## Crystals of space group R3 and their calculated elastic constant C12 and minimum optical phonon frequency

Here we collect 9 crystals of space group R3 together with their elastic constant C12 and minimum optical phonon frequency. Every value was calculated with PET-MAD-S 1.6+D3(BJ), using UPET.

| crystal | C12 (GPa) | min. optical phonon at Γ (cm⁻¹) |
|---|---|---|
| YSbI6 | 7 | 37.59 |
| ZnGeBr6 | 21 | 63.48 |
| ZrHfTiS6 | 28 | 66.91 |
| Hg3SeS2 | 47 | 18.45 |
| NaLiZrMoO6 | 54 | 130.09 |
| Li2BiSbO6 | 57 | 175.72 |
| Sc3Ga3WO12 | 97 | 103.26 |
| Ru4Ge3Sn | 111 | 101.71 |
| SiBPN4 | 115 | 193.42 |

As a rule of thumb, a higher minimum optical phonon frequency goes with a higher elastic constant C12 in this table, with some exceptions. One exception: ZnGeBr6 has a higher minimum optical phonon frequency than Hg3SeS2 (63.48 cm⁻¹ against 18.45 cm⁻¹), while its elastic constant C12 is lower (21 GPa against 47 GPa).